**A look at crystals that contain rhenium through their density and density of states near the Fermi level**

Using Quantum ESPRESSO and the PBEsol method, we computed the density and density of states near the Fermi level for 8 crystals that contain rhenium, and the table gathers them in one place. One column is different in kind: the mean atomic mass is simply worked out from the formula of each crystal.

| crystal | structure | density (g/cm³) | mean atomic mass (u) | DOS within 0.2 eV of the Fermi level (states/eV per atom) |
|---|---|---|---|---|
| ReTcO6 | P4/mmm | 6.02 | 47 | 0.25 |
| NiRe3 | P6_3/mmc | 19.08 | 154 | 0.39 |
| TiRePb2O6 | Fm-3m | 10.13 | 74 | 0.42 |
| Be4GaRe | F-43m | 8.26 | 49 | 0.54 |
| RuRe | P3m1 | 17.13 | 144 | 0.75 |
| ZnAgRe2 | P4/mmm | 15.35 | 136 | 0.78 |
| Re2W | Fmmm | 20.53 | 185 | 0.90 |
| Re3Mo | P-6m2 | 18.39 | 164 | 1.01 |

Of all the crystals in the table, Re3Mo has the highest density of states near the Fermi level, at 1.01 states/eV per atom, and ReTcO6 has the lowest, at 0.25 states/eV per atom. The density of states near the Fermi level and the mean atomic mass are broadly linked, in that crystals with a higher density of states near the Fermi level mostly show a higher mean atomic mass. One exception is Be4GaRe. Its density of states near the Fermi level of 0.54 states/eV per atom is higher than the 0.39 states/eV per atom of NiRe3, but its mean atomic mass, at 49 u, is lower than that of NiRe3, at 154 u.